Each of the 12 oxygen-doped crystals that contain carbon in this table comes with its change in volume per atom and distance to the site's neighbours, as calculated with PET-OMAD-S in UPET.

```
crystal,crystal structure,defect,change in volume (%),mean distance to neighbours (Å)
HfWGeC,R3m,"O-doped, cell of 28 atoms",1.11,2.3189
HfTa4C5,R-3m,"O-doped, cell of 40 atoms",0.02,2.3357
Nb2Cr2CN,P4mm,"O-doped, cell of 24 atoms",0.03,2.1956
NbMo2CN2,P-6m2,"O-doped, cell of 24 atoms",0.32,2.2079
WMoC2,P-3m1,"O-doped, cell of 36 atoms",0.14,2.2586
Zr2CN,P-6m2,"O-doped, cell of 32 atoms",0.03,2.4324
WMo3C4,P6_3/mmc,"O-doped, cell of 32 atoms",0.13,2.2549
TaNbCN,Pmm2,"O-doped, cell of 32 atoms",-0.36,2.2573
Si3C,P3m1,"O-doped, cell of 36 atoms",0.04,2.1451
Nb2W3C2N3,P3m1,"O-doped, cell of 40 atoms",-0.06,2.2389
HfMoCN,P3m1,"O-doped, cell of 36 atoms",0.10,2.2642
TaVC,P3m1,"O-doped, cell of 27 atoms",-0.28,2.1187
```

Of all the crystals here, O-doped Zr2CN has the largest distance to the site's neighbours (2.4324 Å) and O-doped TaVC the smallest (2.1187 Å). There is no clear trend linking distance to the site's neighbours and change in volume per atom among these crystals.